Crystals of space group Cmmm compared by densities of states near the Fermi level

The table below lists the densities of states near the Fermi level of 9 crystals of space group Cmmm, as calculated with PW91 in VASP. Relaxation of the crystal structures had been carried out beforehand with PBE. Unlike the other columns, the mean atomic mass is obtained from the formula alone and not from the calculations.

```
crystal   mean atomic mass (u)  DOS within 0.2 eV of the Fermi level (states/eV per atom)
NbSiO4                      31                                                       0.21
TiAl2                       34                                                       0.45
TaNbO4                      56                                                       0.50
NbWO4                       57                                                       0.52
RuWO4                       58                                                       0.51
TaIrO4                      73                                                       0.25
LaCdNiSi                    85                                                       0.72
LaNiHgSi                   107                                                       0.68
WMo                        140                                                       0.56
```

In general, a higher mean atomic mass goes together with a higher density of states near the Fermi level in this set, although the relation is not strict. An exception is TaIrO4 compared with TaNbO4: its mean atomic mass is higher, 73 u against 56 u, yet its density of states near the Fermi level, 0.25 states/eV per atom, is lower than the 0.50 states/eV per atom of TaNbO4. At the upper end of the density of states near the Fermi level values stands LaCdNiSi, with 0.72 states/eV per atom. At the lower end stands NbSiO4, with 0.21 states/eV per atom.